Computed outward shift of the neighbours and maximum shift of a host atom: indium vacancies in crystals that contain sulfur

This table holds calculated outward shift of the neighbours and maximum shift of a host atom of 7 indium vacancies in crystals that contain sulfur. Method: r2SCAN+D3(BJ), program: VASP.

| crystal | crystal structure | defect | mean outward shift of neighbours (Å) | max. shift of a host atom (Å) |
|---|---|---|---|---|
| Zn3In2S6 | P3m1 | In vacancy (6-fold site), cell of 32 atoms | −0.056 | 0.2 |
| GaIn2S4 | P3m1 | In vacancy (4-fold site), cell of 27 atoms | −0.263 | 0.5 |
| Ga3InS4 | P3m1 | In vacancy, cell of 31 atoms | 0.107 | 1.2 |
| GaIn3Se3S | P3m1 | In vacancy (next to 1 In and 3 Se), cell of 31 atoms | −0.768 | 1.3 |
| In2SeS | P-3m1 | In vacancy (next to 1 In and 3 Se), cell of 31 atoms | 0.093 | 1.3 |
| GaInS2 | P-6m2 | In vacancy, cell of 31 atoms | −0.779 | 1.3 |
| Ga2In2Se3S | P3m1 | In vacancy (next to 1 In and 3 Se), cell of 31 atoms | 0.170 | 1.4 |

The In vacancy in Ga2In2Se3S has the largest outward shift of the neighbours in the table, 0.170 Å, and the In vacancy in GaInS2 the smallest, −0.779 Å. No clear trend links the outward shift of the neighbours to the maximum shift of a host atom in these crystals.